Calculated volume per atom and elastic constant C33 of crystals of space group P-3m1

For 12 crystals of space group P-3m1, the table gives the volume per atom and elastic constant C33 as MACE-MPA-0 calculations in MACE yield them.

| crystal | volume per atom (Å³) | C33 (GPa) |
|---|---|---|
| Ta2VC3 | 10.5 | 545 |
| Fe3Co2Pt | 12.6 | 396 |
| NbMnP2 | 14.2 | 297 |
| Pt2Ru3 | 16.7 | 275 |
| TiCdAg2O4 | 14.0 | 254 |
| Ba2MnSnO6 | 15.7 | 196 |
| NiCu2Ag | 13.4 | 195 |
| Gd2SeO2 | 18.2 | 183 |
| CrAuS2 | 17.4 | 115 |
| SrCd2P2 | 24.4 | 85 |
| MgCdTe2 | 27.9 | 81 |
| LaCeCu2Sn2 | 24.4 | 48 |

Ta2VC3 has the highest elastic constant C33 in the table, 545 GPa, and LaCeCu2Sn2 the lowest, 48 GPa. Crystals with a higher elastic constant C33 tend to have a smaller volume per atom. One exception involves Pt2Ru3 and NiCu2Ag. Although Pt2Ru3 has the higher elastic constant C33, with 275 GPa against 195 GPa, its volume per atom of 16.7 Å³ is larger than that of NiCu2Ag, 13.4 Å³.